### Crystals of space group Cmmm that contain oxygen: minimum direct gap and formation energy

The minimum direct gap and formation energy given here for 11 crystals of space group Cmmm that contain oxygen are computed values. They come from PBE calculations carried out with GPAW. Unlike the other columns, the mean atomic mass is not computed. It is fixed by the composition.

```json
[
  {"crystal": "Mg3SnO4", "minimum direct gap (eV)": 1.254, "formation energy (eV/atom)": -2.0200, "mean atomic mass (u)": 32},
  {"crystal": "La2ScAl3O9", "minimum direct gap (eV)": 2.419, "formation energy (eV/atom)": -3.0865, "mean atomic mass (u)": 37},
  {"crystal": "TiTeO4", "minimum direct gap (eV)": 0.969, "formation energy (eV/atom)": -1.8561, "mean atomic mass (u)": 40},
  {"crystal": "Zr2HfTiO8", "minimum direct gap (eV)": 2.548, "formation energy (eV/atom)": -3.2951, "mean atomic mass (u)": 45},
  {"crystal": "ZrTeO4", "minimum direct gap (eV)": 1.733, "formation energy (eV/atom)": -2.0884, "mean atomic mass (u)": 47},
  {"crystal": "BaSr2Zr3O9", "minimum direct gap (eV)": 3.515, "formation energy (eV/atom)": -3.2696, "mean atomic mass (u)": 49},
  {"crystal": "LuNbO4", "minimum direct gap (eV)": 2.350, "formation energy (eV/atom)": -3.0160, "mean atomic mass (u)": 55},
  {"crystal": "ZrHfO4", "minimum direct gap (eV)": 3.663, "formation energy (eV/atom)": -3.4265, "mean atomic mass (u)": 56},
  {"crystal": "Ba3Zr2HfO9", "minimum direct gap (eV)": 3.476, "formation energy (eV/atom)": -3.2955, "mean atomic mass (u)": 61},
  {"crystal": "HfTeO4", "minimum direct gap (eV)": 1.783, "formation energy (eV/atom)": -2.0952, "mean atomic mass (u)": 62},
  {"crystal": "HfSn2Pb3O9", "minimum direct gap (eV)": 2.660, "formation energy (eV/atom)": -1.7222, "mean atomic mass (u)": 79}
]
```

In this table, the minimum direct gap mostly falls as the formation energy rises. A few crystals may depart from this. The trend does not hold for HfSn2Pb3O9 and HfTeO4. HfSn2Pb3O9 has a higher formation energy than HfTeO4 (-1.7222 eV/atom and -2.0952 eV/atom). Its minimum direct gap of 2.660 eV is still larger than the 1.783 eV of HfTeO4. The minimum direct gap grows steadily along TiTeO4 0.969 eV, ZrTeO4 1.733 eV, HfTeO4 1.783 eV. Only one element changes, moving down a single group. The 3 crystals that contain tellurium have a mean minimum direct gap of 1.495 eV. For the others, the mean is 2.736 eV.

These calculations say nothing about whether all the crystals can be made. A few of them exist only on paper.